# Data brief: formation energies of crystals that contain oxygen

Calculated values of formation energies are given for 13 crystals that contain oxygen. The calculations used PBE in SIESTA 5.4.2. Unlike the other columns, the mean atomic mass comes from the formula alone.

```
crystal    structure  formation energy (eV/atom)  mean atomic mass (u)
K3Cr2AgO8      P-3m1                      -1.967                 32.65
Ga3O4          Fd-3m                      -1.607                 39.02
ScAgO3        P6_3cm                      -1.702                 40.16
WSiGe2O8        Immm                      -1.726                 40.43
LiInO           C2/m                      -1.088                 45.92
Sr2ZrSnO6      Fm-3m                      -2.774                 48.12
Ca2Cd2SO3     P4/mmm                      -1.851                 48.13
LaYTaNbO8         C2                      -3.263                 52.47
SrZr2PbO6       Pmm2                      -2.962                 57.33
LaLu2ScO6       P3m1                      -3.438                 62.98
HfWO5             Pm                      -2.721                 63.19
Sr4As2O       I4/mmm                      -1.758                 73.76
Ir3WO8          P2/m                      -1.085                 74.04
```

The formation energy of Ir3WO8 is the highest in the table, at -1.085 eV/atom, and that of LaLu2ScO6 the lowest, at -3.438 eV/atom. The data show no evident relation between the formation energy and the mean atomic mass. A similar formation energy does not mean a similar mean atomic mass. For WSiGe2O8 and Sr4As2O the formation energy is -1.726 eV/atom and -1.758 eV/atom, but the mean atomic mass is 40.43 u and 73.76 u.